This brief covers 17 crystals of space group R-3. Their mean nearest-neighbour distance and density, as listed in the table, were calculated with MACE-MPA-0 in MACE. The mean atomic mass column follows from the formulas and is not an outcome of the calculations.

| crystal | mean nearest-neighbour distance (Å) | mean atomic mass (u) | density (g/cm³) |
|---|---|---|---|
| ZnHgC2O6 | 1.494 | 38.6 | 5.701 |
| Ba2MgB6O12 | 1.533 | 26.5 | 3.619 |
| InTlB2O6 | 1.559 | 43.7 | 6.349 |
| SiGe3O8 | 1.862 | 31.2 | 5.987 |
| LiIrF6 | 1.940 | 39.1 | 4.506 |
| Li8ZrO6 | 1.961 | 16.2 | 2.909 |
| Y2AlGaO6 | 1.985 | 37.1 | 5.657 |
| TiSnO3 | 1.993 | 42.9 | 4.415 |
| VCrO3 | 2.009 | 30.2 | 4.787 |
| La2ZnNiO6 | 2.033 | 49.8 | 6.908 |
| CoSnO3 | 2.070 | 45.1 | 6.307 |
| LaMnO3 | 2.072 | 48.4 | 6.387 |
| CaLa2TiO6 | 2.093 | 46.2 | 5.520 |
| HfSn3O8 | 2.096 | 55.2 | 7.966 |
| Sr6Li2SbAsO12 | 2.119 | 42.2 | 4.978 |
| Y6WO12 | 2.121 | 47.9 | 5.673 |
| SrSnO3 | 2.169 | 50.9 | 5.541 |

Among the crystals listed, SrSnO3 has the largest mean nearest-neighbour distance (2.169 Å) and ZnHgC2O6 the smallest (1.494 Å). Mean nearest-neighbour distance and mean atomic mass broadly go together in this set, with a larger mean nearest-neighbour distance usually matched by a higher mean atomic mass. The tendency does not hold for VCrO3 compared with InTlB2O6. Although the mean nearest-neighbour distance of VCrO3 is larger, 2.009 Å as opposed to 1.559 Å, its mean atomic mass of 30.2 u is lower than the 43.7 u of InTlB2O6. Ba2MgB6O12 and InTlB2O6 have nearly the same mean nearest-neighbour distance (1.533 Å and 1.559 Å) but clearly different values of mean atomic mass (26.5 u and 43.7 u).